Crystals of space group Cm: minimum optical phonon frequency, transverse speed of sound and density

For this comparison I took 10 crystals of space group Cm and calculated their minimum optical phonon frequency, transverse speed of sound and density with PET-OMat-S, using UPET 0.3.1.

```
crystal      min. optical phonon at Γ (cm⁻¹)  transverse speed of sound (km/s)  density (g/cm³)
Zn4Al5Au                               50.48                              1.75              5.6
AlB4P5                                138.92                              6.06              2.8
Cu4AgRh                               114.90                              1.99              9.7
Sn4Se3S5                               57.73                              2.27              4.7
AlIn5P2N4                              51.41                              2.80              5.5
AlIn4AuAs5P                            38.46                              1.86              5.5
ScAl2In3N6                             86.70                              3.52              5.3
InB5P6                                 61.07                              4.90              3.6
Sc4GaB2N7                              96.38                              4.19              3.7
ScGa2In3N6                             87.02                              3.24              5.9
```

The density and the transverse speed of sound largely move against each other: the higher the one, the lower the other, as a rule. ScGa2In3N6 and AlIn4AuAs5P break the pattern. With 5.9 g/cm³, ScGa2In3N6 has the higher density (against 5.5 g/cm³ for AlIn4AuAs5P), while its transverse speed of sound of 3.24 km/s is higher than the 1.86 km/s of AlIn4AuAs5P. If I sort the table by density, Cu4AgRh comes out on top at 9.7 g/cm³ and AlB4P5 at the bottom at 2.8 g/cm³.